**Crystals of space group Pmmm that contain gallium compared by lattice parameters a**

This table gives calculated lattice parameters a of 6 crystals of space group Pmmm that contain gallium. The calculations were done with r2SCAN in the unnamed plane-wave code. Mean atomic mass follows from the formula alone and is not a result of the calculations.

| crystal | mean atomic mass (u) | a (Å) |
|---|---|---|
| Y3Sc4GaN8 | 39.27 | 3.2853 |
| MnGaNiRh | 71.57 | 3.2438 |
| Sc3GaN4 | 32.58 | 3.1378 |
| Zr4Al3Ga | 64.45 | 3.0419 |
| Ti4Al3Ga | 42.77 | 2.8101 |
| Ti2AlGa | 48.11 | 2.8095 |

No consistent trend connects the lattice parameters a to the mean atomic masses in this set.